# Calculated Fermi velocity and density of states near the Fermi level of crystals that contain selenium

Calculations with r2SCAN in VASP 6.6.1 supplied the Fermi velocity and density of states near the Fermi level of the 6 crystals that contain selenium shown in the table. Before these calculations, the structures had been relaxed using PBEsol.

| crystal | structure | mean Fermi velocity (×10⁵ m/s) | DOS within 0.2 eV of the Fermi level (states/eV per atom) |
|---|---|---|---|
| ScSe | rock salt | 6.98 | 0.57 |
| PdSe | rock salt | 9.78 | 0.54 |
| LiInSe | P4/mmm | 7.22 | 0.32 |
| ZrSe | NiAs type | 4.63 | 0.31 |
| GaInTeSe | P3m1 | 6.76 | 0.28 |
| GaAuSe2 | P3m1 | 3.42 | 0.26 |

Where the Fermi velocity is higher, the density of states near the Fermi level is usually higher too. One departure from the trend concerns PdSe and ScSe. The Fermi velocity is 9.78 ×10⁵ m/s for PdSe and 6.98 ×10⁵ m/s for ScSe, while the density of states near the Fermi level is 0.54 states/eV per atom and 0.57 states/eV per atom respectively, so the density of states near the Fermi level of PdSe is lower.